## Calculated density of states near the Fermi level and work function for films that contain silicon

Here you will find 6 films that contain silicon, each with its density of states near the Fermi level and work function as calculated in the unnamed code at the HSE06 level. The structures used here come from an earlier relaxation with r2SCAN.

```
crystal        crystal structure   film  DOS within 0.2 eV of the Fermi level (states/eV per atom)  work function (eV)
NiSi2(311)              fluorite  9.8 Å                                                      0.215               5.106
PtSi(110)                   Pnma  6.1 Å                                                      0.297               4.955
ThAu2Si2(100)             I4/mmm  6.5 Å                                                      0.397               4.437
ThOsSi3(100)                I4mm  6.3 Å                                                      0.247               4.164
TiSi(110)                   Pnma  6.3 Å                                                      0.432               3.946
BaPtSi3(100)                I4mm  4.4 Å                                                      0.399               3.435
```

Crystals with a larger work function mostly have a lower density of states near the Fermi level. It does not hold for PtSi(110) and ThOsSi3(100). Here the crystal with the larger work function, PtSi(110) (4.955 eV against 4.164 eV), is also the one whose density of states near the Fermi level is higher (0.297 states/eV per atom against 0.247 states/eV per atom). The largest work function belongs to NiSi2(311), and the smallest to BaPtSi3(100).